### Defect formation energy, maximum shift of a host atom and outward shift of the neighbours of point defects in crystals that contain titanium

The table below lists defect formation energy, maximum shift of a host atom and outward shift of the neighbours for 10 point defects in crystals that contain titanium, calculated with r2SCAN+D3(BJ) in the unnamed plane-wave code.

| crystal | crystal structure | defect | defect formation energy (eV) | max. shift of a host atom (Å) | mean outward shift of neighbours (Å) |
|---|---|---|---|---|---|
| TiNbAl2Ru4 | R-3m | Ti vacancy, cell of 31 atoms | 5.6 | 0.04 | -0.034 |
| TiSe2 | P6_3mc | Ti vacancy, cell of 23 atoms | 5.2 | 0.82 | 0.017 |
| TiTaMo2S8 | Pmm2 | S-on-Mo antisite (site 1 of 2), cell of 24 atoms | 4.5 | 0.21 | 0.100 |
| Ti3CN2 | P-3m1 | Ti vacancy (next to 6 N), cell of 23 atoms | 4.4 | 0.08 | 0.081 |
| Ti2SeS3 | P3m1 | S vacancy (site 1 of 3), cell of 23 atoms | 3.2 | 0.21 | 0.205 |
| Ti3Ga | P6_3/mmc | Ti vacancy, cell of 23 atoms | 2.2 | 0.18 | -0.043 |
| TiSnS4 | P-3m1 | S vacancy (next to 3 Sn), cell of 23 atoms | 2.0 | 1.16 | -0.103 |
| Ti8C5 | R-3m | C vacancy (site 1 of 3), cell of 25 atoms | 0.9 | 0.06 | 0.055 |
| TiNbS4 | P-6m2 | Ti-on-Nb antisite, cell of 24 atoms | -0.3 | 0.08 | -0.025 |
| TiPt2SnSe8 | P3m1 | Ti-on-Pt antisite (site 1 of 2), cell of 36 atoms | -1.8 | 0.10 | 0.062 |

The outward shift of the neighbours is largest for the S vacancy in Ti2SeS3, with 0.205 Å, and smallest for the S vacancy in TiSnS4, with -0.103 Å. In this table I see no clear relation between defect formation energy and outward shift of the neighbours. Taking the 3 crystals that contain selenium separately, their mean outward shift of the neighbours comes to 0.095 Å, while the others average 0.004 Å. For the defect energies, the defects are neutral and the pure elements serve as the source and sink of atoms.